This page gathers volume per atom, density and formation energy for 10 crystals of space group P6_3/mmc. None of these numbers are measured. They come from SevenNet-0 calculations run in SevenNet 0.13.0. We list the mean atomic mass for reference. It is obtained from the formula alone.

```
crystal  volume per atom (Å³)  mean atomic mass (u)  density (g/cm³)  formation energy (eV/atom)
YMg2                   25.989                 45.84              2.9                      -0.094
TiHI                   23.823                 58.59              4.1                      -0.228
CeCuSn                 23.301                107.46              7.7                      -0.482
Sc2GaC                 17.439                 42.91              4.1                      -0.587
Nb2Al                  17.370                 70.93              6.8                      -0.243
Nb2SnC                 16.135                 79.13              8.1                      -0.466
TiCr2                  13.443                 50.62              6.3                      -0.211
TiW3C2                 12.779                103.90             13.5                       0.029
GaInO3                 11.980                 46.51              6.4                      -1.755
WB2                     9.277                 68.49             12.3                      -0.434
```

- Among these crystals, YMg2 has the largest volume per atom (25.989 Å³) and WB2 the smallest (9.277 Å³).
- Crystals with a larger volume per atom tend to have a lower density, though not in every case.
- Compare CeCuSn with TiCr2: CeCuSn has a larger volume per atom (23.301 Å³ versus 13.443 Å³), and still its density of 7.7 g/cm³ is higher than the 6.3 g/cm³ of TiCr2.
- CeCuSn is denser than TiCr2 even though it has the larger volume per atom. The reason is that its atoms are heavier on average (107.46 u against 50.62 u), and density is mean atomic mass divided by volume per atom.